### Calculated minimum direct gaps of crystals that contain magnesium

The table below lists the minimum direct gaps of 11 crystals that contain magnesium, calculated with HSE06+D3(BJ) in the unnamed plane-wave code. Structural relaxation had been carried out beforehand with PBEsol, and the resulting structures were used without further change. The mean atomic mass requires no calculation. It is obtained from the formula of each crystal.

```
crystal,structure,minimum direct gap (eV),mean atomic mass (u)
MgCdH3F,Amm2,3.55,26.46
Sr2MgB2O6,C2/m,6.57,28.83
MgTiO3,R-3,5.36,24.03
Mg2SiO4,P-3m1,6.59,20.10
MgHgH3F,Amm2,1.61,41.15
MgZnH3F,Amm2,3.43,18.62
MgSiO3,R-3,8.12,20.08
Sr2MgB2Se6,C2/m,1.99,63.18
Mg2CdHg3O6,R3,0.73,71.57
Sr2MgB2S6,C2/m,2.68,37.59
Mg4Si2GeSnN8,P1,4.21,28.55
```

A tendency can be observed for the mean atomic mass to be lower in crystals whose minimum direct gap is larger, though not without exceptions. Sr2MgB2O6 departs from this tendency: its minimum direct gap is larger than that of MgZnH3F (6.57 eV against 3.43 eV), yet its mean atomic mass is higher (28.83 u against 18.62 u). The minimum direct gap decreases monotonically along Sr2MgB2O6 6.57 eV, Sr2MgB2S6 2.68 eV, Sr2MgB2Se6 1.99 eV, a series in which one element descends a group of the periodic table.